Results for point defects in crystals that contain aluminium: distance to the site's neighbours, gap between filled and empty levels and maximum atomic spin moment

The table below lists the distance to the site's neighbours, gap between filled and empty levels and maximum atomic spin moment of 6 point defects in crystals that contain aluminium, all calculated with PBEsol in the unnamed plane-wave code.

| crystal | crystal structure | defect | mean distance to neighbours (Å) | gap between filled and empty levels (eV) | max. spin moment of an atom (μB) |
|---|---|---|---|---|---|
| AlGa3O6 | Cm | 4.17% N | 2.00 | 0.386 | 0.44 |
| YAlO3 | R32 | Ge-doped, cell of 40 atoms | 2.12 | 0.170 | 0.18 |
| SrAl4O7 | C2/c | Pb-doped, cell of 48 atoms | 2.20 | 0.356 | 0.23 |
| AlN | wurtzite | Na-doped, cell of 48 atoms | 2.20 | 0.000 | 0.33 |
| AlGaO3 | Cm | Pb-doped, cell of 30 atoms | 2.28 | 0.000 | 0.14 |
| Mg2AlAgS4 | I-42m | Na-doped, cell of 40 atoms | 2.64 | 0.000 | 0.06 |

There is a rough trend that the gap between filled and empty levels is smaller where the distance to the site's neighbours is larger. Pb-doped SrAl4O7 and Ge-doped YAlO3 do not follow this. The distance to the site's neighbours of Pb-doped SrAl4O7 is larger (2.20 Å versus 2.12 Å), but its gap between filled and empty levels of 0.356 eV is larger than the 0.170 eV of Ge-doped YAlO3.